## Notes on electron affinity and maximum atomic spin moment in sheets that contain manganese

For each of 12 sheets that contain manganese, the electron affinity and maximum atomic spin moment were calculated with rev-vdW-DF2, using VASP, and are entered in the table.

```
crystal            form  electron affinity (eV)  max. spin moment of an atom (μB)
MnBi2Te4   single layer                     4.3                             4.162
MnPtS4     single layer                     5.8                             2.906
TiMnI6     single layer                     5.3                             4.201
MnNi2Cl6   single layer                     5.8                             4.412
MnH2O2         3 layers                     2.0                             4.500
MnGeCl6        2 layers                     5.6                             4.372
MnI2           3 layers                     4.6                             4.340
MnNiP2S6   single layer                     5.3                             4.247
MnSnCl6    single layer                     5.4                             4.400
MnCdCl4        2 layers                     4.7                             4.436
MnCl2      single layer                     4.9                             4.437
MnGeP2Se6  single layer                     4.6                             4.174
```

Sorting by electron affinity does not put the maximum atomic spin moment in any recognisable order. Of all entries, MnH2O2 shows the largest maximum atomic spin moment (4.500 μB) and MnPtS4 the smallest (2.906 μB).